Computed Fermi velocity and density of states near the Fermi level for crystals that contain selenium

This table gives calculated Fermi velocity and density of states near the Fermi level for 8 crystals that contain selenium. The calculations used LAK and were run in VASP 6.6.1. Before the calculations, each structure was relaxed with PBEsol. The mean atomic mass is not a calculated result. It follows from the formula.

| crystal | structure | mean atomic mass (u) | mean Fermi velocity (×10⁵ m/s) | DOS within 0.2 eV of the Fermi level (states/eV per atom) |
|---|---|---|---|---|
| CdSnTeSe | P4/mmm | 109 | 7.66 | 0.2 |
| HgSnTeSe | P4/mmm | 131 | 8.79 | 0.2 |
| VCuSeS | Pmm2 | 56 | 2.99 | 0.2 |
| ZrAgTeSe | R3m | 101 | 3.97 | 0.5 |
| NaTiSe2 | R-3m | 57 | 2.44 | 0.3 |
| AlAuSe2 | P3m1 | 95 | 2.69 | 0.2 |
| Zn2TeSe | P-6m2 | 84 | 5.16 | 0.2 |
| InAuSe2 | P3m1 | 117 | 3.93 | 0.2 |

The range of Fermi velocity runs from 2.44 ×10⁵ m/s for NaTiSe2 up to 8.79 ×10⁵ m/s for HgSnTeSe. Crystals with a higher mean atomic mass tend to have a higher Fermi velocity as well. InAuSe2 and Zn2TeSe run the other way. The mean atomic mass of InAuSe2, at 117 u, is higher than the 84 u of Zn2TeSe, yet the Fermi velocity of InAuSe2 is lower, at 3.93 ×10⁵ m/s against 5.16 ×10⁵ m/s. A calculation like this says nothing about whether each crystal can be made. A few of them are known only on paper.